Using rVV10 in the unnamed code, we obtain the energy above the bulk, band gap and layer spacing of 12 sheets that contain iodine. The table below lists the results.

\begin{tabular}{lrrrr}
\hline
crystal & form & energy above the bulk (J/m²) & band gap (eV) & layer spacing (Å) \\
\hline
Ge3SnI8 & 3 layers & 0.27 & 1.738 & 6.964 \\
GePbI2Br2 & 2 layers & 0.26 & 1.952 & 6.653 \\
TiFeI6 & 2 layers & 0.34 & 0.000 & 6.590 \\
Ga2AsI & 2 layers & 0.34 & 0.000 & 7.596 \\
NiIClO8 & 2 layers & 0.26 & 0.739 & 7.312 \\
CoPd5I2 & 2 layers & 0.53 & 0.000 & 10.180 \\
ThTe2I2 & 2 layers & 0.31 & 0.925 & 7.229 \\
InBiI2Br4 & 2 layers & 0.25 & 1.963 & 6.532 \\
FeI2 & 3 layers & 0.31 & 0.000 & 6.713 \\
GeSnI2Br2 & 3 layers & 0.27 & 1.589 & 6.652 \\
MgI2 & 3 layers & 0.26 & 3.423 & 6.833 \\
ZnI2 & 2 layers & 0.28 & 2.215 & 6.239 \\
\hline
\end{tabular}

The band gap and the energy above the bulk largely run against each other: a larger band gap usually comes with a lower energy above the bulk. ZnI2 and NiIClO8 go against this tendency: ZnI2 has the larger band gap (2.215 eV against 0.739 eV), yet its energy above the bulk is higher (0.28 J/m² against 0.26 J/m²).